### Computed volume per atom and density across crystals with the half-Heusler structure

This page gives calculated volume per atom and density for 7 crystals with the half-Heusler structure. The calculations were done in GPAW 26.7.0 at the PBEsol level. The mean atomic mass column is taken from the formula rather than from the calculations.

\begin{tabular}{lrrr}
\hline
crystal & volume per atom (Å³) & mean atomic mass (u) & density (g/cm³) \\
\hline
NaLiSe & 22.2 & 36.3 & 2.7 \\
NbFeAs & 14.9 & 74.6 & 8.3 \\
NbFeSb & 17.0 & 90.2 & 8.8 \\
AlGaPt & 17.2 & 97.3 & 9.4 \\
YAlAu & 23.2 & 104.3 & 7.5 \\
NbFeBi & 18.1 & 119.2 & 10.9 \\
HfCoSb & 19.8 & 119.7 & 10.0 \\
\hline
\end{tabular}

Of all crystals in the table, NbFeBi has the highest density (10.9 g/cm³) and NaLiSe the lowest density (2.7 g/cm³). On the whole, the density and the mean atomic mass go up together: a higher density tends to come with a higher mean atomic mass. NbFeSb and YAlAu go the other way. Although the density of NbFeSb (8.8 g/cm³) is higher than that of YAlAu (7.5 g/cm³), the mean atomic mass of NbFeSb (90.2 u) is lower than that of YAlAu (104.3 u). Although the atoms in YAlAu are heavier than those in NbFeSb, YAlAu is less dense because each atom takes up more space: 23.2 Å³ compared with 17.0 Å³. The density increases steadily as we step down the group: NbFeAs 8.3 g/cm³, NbFeSb 8.8 g/cm³, NbFeBi 10.9 g/cm³.